Table of electron affinity, surface energy, band gap and mean nearest-neighbour distance for films with (100) faces

Each of the 11 films with (100) faces in this table comes with its electron affinity, surface energy, band gap and mean nearest-neighbour distance, as calculated with PBEsol in the unnamed plane-wave code.

| crystal | crystal structure | film | electron affinity (eV) | surface energy (J/m²) | band gap (eV) | mean nearest-neighbour distance (Å) |
|---|---|---|---|---|---|---|
| SrCaSb(100) | I4/mmm | 4.8 Å | 2.239 | 0.566 | 0.325 | 3.18 |
| Na3VO4(100) | I-42m | 12.5 Å | 2.906 | 0.775 | 2.513 | 1.91 |
| GeO2(100) | rutile | 13.3 Å | 6.316 | 1.055 | 1.973 | 1.86 |
| MgZn2Hg2Te5(100) | I-4m2 | 8.9 Å | 4.027 | 0.250 | 1.027 | 2.67 |
| Sr2ZrTiO6(100) | I4/m | 11.2 Å | 3.147 | 1.097 | 3.023 | 2.04 |
| Ca2SnO4(100) | Pbam | 14.3 Å | 3.785 | 1.618 | 1.845 | 2.13 |
| PbSbS2Br(100) | C2/m | 6.8 Å | 4.756 | 0.350 | 0.327 | 2.63 |
| In2CuAsSe2(100) | I-4m2 | 8.4 Å | 4.452 | 0.459 | 0.289 | 2.49 |
| Sc2O3(100) | C2/m | 5.6 Å | 2.581 | 0.924 | 3.806 | 2.02 |
| SrCu2SiS4(100) | I-42m | 15.3 Å | 3.381 | 0.420 | 1.405 | 2.27 |
| Mg2ZnCd2S5(100) | Imm2 | 4.0 Å | 3.593 | 0.446 | 2.554 | 2.35 |

Sc2O3(100) has the largest band gap in the table, at 3.806 eV, and In2CuAsSe2(100) the smallest, at 0.289 eV. Here band gap and mean nearest-neighbour distance pull in opposite directions. Where the band gap is larger, the mean nearest-neighbour distance is usually smaller.

Not every crystal fits. Sr2ZrTiO6(100) has a band gap of 3.023 eV and GeO2(100) one of 1.973 eV, so the band gap of Sr2ZrTiO6(100) is larger. Yet the mean nearest-neighbour distance of Sr2ZrTiO6(100) is larger: 2.04 Å against 1.86 Å. Averaged over the 5 crystals that contain oxygen, the band gap is 2.632 eV. Averaged over all the others, it is 0.988 eV.